The table lists the bulk modulus and shear modulus of 14 crystals that contain barium, calculated with PET-OMat-S in UPET 0.3.1.

```
crystal       structure  bulk modulus (GPa)  shear modulus (GPa)
BaGa4Ag3         P4/mmm                  50                14.37
BaCoF6             R-3m                  46                17.46
BaZn4Pb7S12          Pm                  29                18.24
BaCaMg4Bi4         P2/m                  32                19.62
BaCaH4           Pmn2_1                  32                19.82
Ba2Mg3Zr2Co2       P2/m                  37                19.95
Ba4SeS3           Pm-3m                  40                23.28
BaSnS2             R-3m                  45                23.91
BaSrAl7Ge          P4mm                  53                24.43
BaCuGe3            I4mm                  58                28.27
BaTiH2Se2          Pmm2                  65                39.38
Ba2MnTeO6         Fm-3m                 113                59.71
BaCaMn2O6        P4/mmm                 119                67.68
BaSrTa2O6        P4/mmm                 178                74.27
```

BaSrTa2O6 had the highest bulk modulus, at 178 GPa, and BaZn4Pb7S12 the lowest, at 29 GPa. Where the bulk modulus was higher, the shear modulus was usually higher too. BaGa4Ag3 and BaCaH4 went against this tendency. BaGa4Ag3 had the higher bulk modulus (50 GPa against 32 GPa), yet its shear modulus (14.37 GPa) was lower than that of BaCaH4 (19.82 GPa). Averaged over the 3 crystals that contain oxygen, the bulk modulus was 137 GPa, against 44 GPa for the rest.